# Table of ionisation energy, electron affinity, surface energy and minimum direct gap for films that contain phosphorus

The 9 films that contain phosphorus in this table are compared by ionisation energy, electron affinity, surface energy and minimum direct gap. The calculations used PBEsol and were run in Quantum ESPRESSO 7.5.

| crystal | crystal structure | film | ionisation energy (eV) | electron affinity (eV) | surface energy (J/m²) | minimum direct gap (eV) |
|---|---|---|---|---|---|---|
| SrIn2P2(11-20) | P6_3/mmc | 8.2 Å | 3.672 | 3.31 | 0.8 | 0.635 |
| Al2GaIn2P5(010) | Cm | 6.0 Å | 5.481 | 4.95 | 0.9 | 0.785 |
| Al2PN(11-20) | R3m | 3.4 Å | 5.927 | 3.28 | 0.5 | 2.796 |
| Al2SbP(11-20) | P3m1 | 4.1 Å | 5.523 | 3.87 | 0.5 | 1.782 |
| AlGa4P5(100) | I-4m2 | 7.7 Å | 5.444 | 4.30 | 0.9 | 1.695 |
| AlIn2Sb2P(11-20) | P3m1 | 6.5 Å | 5.002 | 4.62 | 0.4 | 0.418 |
| GaInP2(11-20) | R3m | 8.0 Å | 5.319 | 4.06 | 0.7 | 1.563 |
| BP(10-10) | wurtzite | 5.5 Å | 5.444 | 4.58 | 1.6 | 1.613 |
| Al4GaSb3P2(11-20) | R3m | 4.2 Å | 5.335 | 3.81 | 0.5 | 1.580 |

Sorted by ionisation energy, the crystals fall roughly into the same order by minimum direct gap. A higher ionisation energy usually comes with a larger minimum direct gap. Compare Al2GaIn2P5(010) (ionisation energy 5.481 eV, minimum direct gap 0.785 eV) with Al4GaSb3P2(11-20) (ionisation energy 5.335 eV, minimum direct gap 1.580 eV). The ionisation energy is higher for Al2GaIn2P5(010), but the minimum direct gap is smaller, contrary to the tendency. Of the crystals listed, Al2PN(11-20) has the highest ionisation energy, 5.927 eV, and SrIn2P2(11-20) has the lowest, 3.672 eV.